# Table of band gaps for crystals that contain zirconium

The following table holds the band gaps of 7 crystals that contain zirconium. The values come from calculations in the unnamed plane-wave code with HSE06. Structural relaxation was done in advance, with PBEsol. The column of mean atomic mass is derived from the formula alone.

```
crystal    structure  band gap (eV)  mean atomic mass (u)
ZrTiPb2O6       I4mm            3.4                 64.95
ZrHf2O6         Immm            5.2                 60.47
ZrTi         WC type            0.0                 69.55
ZrSiO4      I4_1/amd            6.5                 30.55
ZrHfO4         P-4m2            6.0                 55.62
ZrHf3N4        Pm-3m            0.0                 85.34
Ba2ZrHfO6     P4/mmm            4.9                 64.04
```

As a tendency, the crystals with the larger band gaps have the lower mean atomic masses.